## Films that contain cadmium and their band gap and mean nearest-neighbour distance

Below are 10 films that contain cadmium. The columns give their band gap and mean nearest-neighbour distance. These values come from r2SCAN+D3(BJ) calculations in the unnamed plane-wave code.

| crystal | crystal structure | film | band gap (eV) | mean nearest-neighbour distance (Å) |
|---|---|---|---|---|
| CdCN2(11-20) | R-3m | 15.9 Å | 2.55 | 1.50 |
| CdSO4(100) | Pmn2_1 | 6.5 Å | 3.66 | 1.60 |
| ZnCd2Se2S(100) | I-4m2 | 4.2 Å | 2.35 | 2.42 |
| CdF2(110) | fluorite | 15.2 Å | 3.60 | 2.29 |
| ZnCdSeS(11-20) | R3m | 12.0 Å | 1.92 | 2.40 |
| Zn4CdTe4Se(100) | Imm2 | 6.4 Å | 2.01 | 2.54 |
| BaCdPF(100) | P4/nmm | 10.9 Å | 1.21 | 2.58 |
| Sc2CdCu3Si3(10-10) | – | 11 Å, Cd at the surface | 0.00 | 2.53 |
| ScInCdO4(11-20) | R3m | 8.5 Å | 2.02 | 2.08 |
| HfCd(110) | P4/nmm | 8.6 Å | 0.00 | 2.98 |

Zn4CdTe4Se(100) and Sc2CdCu3Si3(10-10) have nearly the same mean nearest-neighbour distance, 2.54 Å and 2.53 Å. Their band gap differs clearly, 2.01 eV against 0.00 eV. Crystals with a larger mean nearest-neighbour distance mostly have a smaller band gap. This is a tendency, not a strict rule. An exception: BaCdPF(100) has a mean nearest-neighbour distance of 2.58 Å, above the 2.53 Å of Sc2CdCu3Si3(10-10). Its band gap, 1.21 eV, is larger than the 0.00 eV of Sc2CdCu3Si3(10-10).